Here we collect 18 crystals of space group P4/nmm. For each one the table gives the minimum optical phonon frequency, elastic constant C11, elastic constant C33 and Young's modulus, calculated with PBEsol using Quantum ESPRESSO.

| crystal | min. optical phonon at Γ (cm⁻¹) | C11 (GPa) | C33 (GPa) | Young's modulus (GPa) |
|---|---|---|---|---|
| TaMoN | 112.13 | 602 | 566.28 | 468.23 |
| WMo | 138.07 | 523 | 524.89 | 367.00 |
| TiVN | 188.69 | 403 | 449.05 | 347.36 |
| ScInN2 | 114.91 | 376 | 316.94 | 303.74 |
| TiSiSe | 140.85 | 251 | 182.53 | 223.32 |
| LiBeP | 196.01 | 180 | 117.27 | 110.49 |
| ZrAg | 129.29 | 164 | 164.32 | 140.62 |
| CsLaMoO5 | 34.82 | 102 | 34.63 | 28.46 |
| PbBrF | 41.92 | 80 | 46.32 | 49.88 |
| NaLiS | 137.94 | 79 | 65.77 | 61.23 |
| BaClF | 80.22 | 77 | 67.32 | 53.41 |
| RbLiO | 60.03 | 74 | 0.87 | 21.24 |
| KLiS | 110.97 | 63 | 46.15 | 47.91 |
| RbAgS | 56.17 | 59 | 40.71 | 37.99 |
| RbLiS | 74.84 | 54 | 38.78 | 41.69 |
| KZnSb | 31.99 | 54 | 38.07 | 35.77 |
| RbLiSe | 68.24 | 47 | 35.17 | 35.87 |
| Na2ScH4ClO4 | 55.62 | 41 | 37.90 | 33.20 |

LiBeP comes out on top in minimum optical phonon frequency, at 196.01 cm⁻¹, while KZnSb sits at the bottom with 31.99 cm⁻¹. If you compare pairs of crystals, the one with the higher minimum optical phonon frequency mostly also has the higher Young's modulus. An example that breaks the pattern: LiBeP (minimum optical phonon frequency 196.01 cm⁻¹, Young's modulus 110.49 GPa) and TaMoN (minimum optical phonon frequency 112.13 cm⁻¹, Young's modulus 468.23 GPa). Although the minimum optical phonon frequency of LiBeP is higher, its Young's modulus is lower. The mean minimum optical phonon frequency is 50.16 cm⁻¹ for the 3 crystals that contain oxygen and 108.15 cm⁻¹ for all others.